Using MACE with MACE-MPA-0, we calculated the mean nearest-neighbour distance and surface energy of 17 films that contain cadmium. The results are tabulated here.

| crystal | crystal structure | film | mean nearest-neighbour distance (Å) | surface energy (J/m²) |
|---|---|---|---|---|
| Mg2CdAu(110) | Heusler | 4.7 Å | 2.87 | 0.583 |
| HgCdTe2(11-20) | P3m1 | 9.4 Å | 2.82 | 0.104 |
| Cd5Te4Se(100) | I-4m2 | 4.5 Å | 2.74 | 0.151 |
| Cd2HgTe2Se(100) | I-4m2 | 9.2 Å | 2.74 | 0.149 |
| CdPbTeS(11-20) | R3m | 4.2 Å | 2.69 | 0.077 |
| BaCdPF(100) | P4/nmm | 10.9 Å | 2.62 | 0.614 |
| Cd2SnPb2S5(11-20) | R3m | 4.0 Å | 2.61 | 0.105 |
| BeCd4Te3Se2(010) | Cm | 6.5 Å | 2.56 | 0.206 |
| Zn3CdHg2Se6(010) | Cm | 12.7 Å | 2.52 | 0.156 |
| ZnCdSe2(11-20) | P3m1 | 8.4 Å | 2.50 | 0.222 |
| Mg2CdSeS2(010) | Cmc2_1 | 7.1 Å | 2.44 | 0.394 |
| CdZnS2(11-20) | R3m | 7.9 Å | 2.37 | 0.311 |
| ZnCdO2(110) | P4/mmm | 9.2 Å | 2.20 | 0.371 |
| CdO(110) | zinc blende | 7.2 Å | 2.17 | 0.706 |
| CdSnO3(001) | Pnma | 5.5 Å | 2.08 | 1.018 |
| MgZn3Cd2O6(100) | C2 | 5.1 Å | 1.97 | 0.821 |
| MgZn2CdO4(010) | Amm2 | 8.0 Å | 1.87 | 1.723 |

Surface energies range from 0.077 J/m² for CdPbTeS(11-20) to 1.723 J/m² for MgZn2CdO4(010). The data show a tendency for surface energy to be lower where mean nearest-neighbour distance is larger. For Mg2CdAu(110) and Cd2SnPb2S5(11-20), the trend is reversed: 2.87 Å against 2.61 Å in mean nearest-neighbour distance, but 0.583 J/m² against 0.105 J/m² in surface energy, so the surface energy of Mg2CdAu(110) is higher.